Band gaps of crystals with the wurtzite structure

For 15 crystals with the wurtzite structure, the table gives the band gaps. These are calculated values, obtained with SCAN in GPAW 26.7.0. The crystal structures used here had been relaxed beforehand with PBEsol. The mean atomic mass is not a result of the calculations. It follows directly from the formula of each crystal.

\begin{tabular}{lrr}
\hline
crystal & mean atomic mass (u) & band gap (eV) \\
\hline
CdS & 72.23 & 1.57 \\
ZnO & 40.69 & 1.17 \\
GaN & 41.87 & 2.43 \\
ZnS & 48.72 & 2.79 \\
MgO & 20.15 & 4.14 \\
SiC & 20.05 & 2.65 \\
BN & 12.41 & 5.72 \\
CdTe & 120.00 & 1.08 \\
InAs & 94.87 & 0.00 \\
ZnTe & 96.49 & 1.69 \\
ZnSe & 72.18 & 1.87 \\
AlN & 20.49 & 4.86 \\
InSb & 118.29 & 0.00 \\
SiSn & 73.40 & 0.41 \\
TaAs & 127.94 & 0.00 \\
\hline
\end{tabular}

The mean atomic mass and the band gap tend to move in opposite directions: crystals with a higher mean atomic mass usually have a smaller band gap. CdTe and InAs go against this. Although CdTe has the higher mean atomic mass of the two (120.00 u and 94.87 u), its band gap of 1.08 eV is larger than the 0.00 eV of InAs. Compare also ZnSe with ZnO: with 72.18 u against 40.69 u, the mean atomic mass of ZnSe is higher, and still the band gap of ZnSe is larger, at 1.87 eV against 1.17 eV for ZnO. Averaged over the 3 crystals that contain nitrogen, the band gap is 4.34 eV, compared with 1.45 eV for the remaining crystals.